## Mean nearest-neighbour distance, density of states near the Fermi level and work function of films with (001) faces that contain tantalum

We calculate the mean nearest-neighbour distance, density of states near the Fermi level and work function of 9 films with (001) faces that contain tantalum with PBE in CP2K and collect the values in the table below.

```
crystal           crystal structure                     film  mean nearest-neighbour distance (Å)  DOS within 0.2 eV of the Fermi level (states/eV per atom)  work function (eV)
Ta(001)                           –  13 Å, Ta at the surface                                 2.80                                                      0.958               3.858
TaW2(001)                      Fmmm                    6.8 Å                                 2.76                                                      0.943               4.963
Ta2W4Mo3(001)                     –  14 Å, Ta at the surface                                 2.72                                                      0.911               4.102
Ta3In(001)                        –  13 Å, In at the surface                                 2.86                                                      0.761               3.614
Ta3Si3GeSn2(001)                  –  13 Å, Sn at the surface                                 2.65                                                      0.638               4.123
Ta3Si5Ge(001)                     –  13 Å, Si at the surface                                 2.57                                                      0.610               4.448
TiTaSi4(001)                   P2/c                    8.3 Å                                 2.52                                                      0.546               4.271
TaW2Si2Ge(001)                    –  12 Å, Ta at the surface                                 2.63                                                      0.451               3.619
TiTa2C3(001)                   Immm                    9.4 Å                                 2.15                                                      0.360               4.146
```

A larger mean nearest-neighbour distance tends to go with a higher density of states near the Fermi level. Compare Ta3In(001) with TaW2(001): Ta3In(001) has the larger mean nearest-neighbour distance (2.86 Å versus 2.76 Å) but the lower density of states near the Fermi level (0.761 states/eV per atom versus 0.943 states/eV per atom). Of all entries, Ta3In(001) reaches the largest mean nearest-neighbour distance (2.86 Å), while TiTa2C3(001) stays at the smallest (2.15 Å).